Density and lattice parameter a for crystals of space group P2/m that contain copper

For this exercise, 8 crystals of space group P2/m that contain copper were calculated with EAM in LAMMPS 22 Jul 2025, and the table gives their density and lattice parameter a.

```json
[
  {"crystal": "Ni3Cu5", "density (g/cm³)": 8.81, "a (Å)": 4.4536},
  {"crystal": "Co2Cu", "density (g/cm³)": 8.85, "a (Å)": 4.3792},
  {"crystal": "Ti3Al2Cu", "density (g/cm³)": 4.40, "a (Å)": 4.9261},
  {"crystal": "CoCu", "density (g/cm³)": 8.89, "a (Å)": 4.4006},
  {"crystal": "Ni3CuPt2", "density (g/cm³)": 14.60, "a (Å)": 4.3988},
  {"crystal": "Fe2CoCu", "density (g/cm³)": 8.39, "a (Å)": 4.4188},
  {"crystal": "Co2CuPt", "density (g/cm³)": 13.17, "a (Å)": 4.4403},
  {"crystal": "AlCu2Ag", "density (g/cm³)": 7.40, "a (Å)": 4.7351}
]
```

On the whole, the density decreases as the lattice parameter a increases. Check Co2CuPt and Co2Cu for yourself. Co2CuPt has the larger lattice parameter a (4.4403 Å, against 4.3792 Å for Co2Cu), yet its density (13.17 g/cm³) is higher than that of Co2Cu (8.85 g/cm³). Splitting the table helps: the 4 crystals that contain cobalt average 4.4097 Å in lattice parameter a, while the others average 4.6284 Å.